Calculations with PBE in VASP 6.6.1 gave the formation energies of the 13 crystals of four elements listed here. Mean atomic masses were taken from the formulas and did not come from the calculations.

| crystal | structure | formation energy (eV/atom) | mean atomic mass (u) |
|---|---|---|---|
| HfTi2Si3C6 | Cm | -0.102 | 35.88 |
| RbYCr2O6 | P4/mmm | -2.199 | 37.44 |
| Li2ReMoO6 | R-3 | -1.874 | 39.20 |
| Ca6Ge2SO | Fm-3m | -1.248 | 43.38 |
| Li3VGa2As3 | C2/c | -0.344 | 48.44 |
| Ni2TeCS2 | P2_1 | 0.202 | 53.52 |
| Si5Ge5Sn2C2 | R3m | 0.361 | 54.64 |
| SmY2CrCo | Pnnm | 0.094 | 87.82 |
| NiAgAsI | R3m | 0.021 | 92.10 |
| Pt5IrSi5Ge | Pm | -0.578 | 115.06 |
| In3SbTe5Se | Cm | -0.246 | 118.32 |
| Er6CrGaCo | Immm | -0.136 | 131.58 |
| Pr2Co2Pt6As | Amm2 | -0.681 | 149.55 |

Comparing formation energy with mean atomic mass for these crystals gave no clear tendency in either direction. The 3 crystals that contain oxygen had a mean formation energy of -1.774 eV/atom, the others one of -0.141 eV/atom.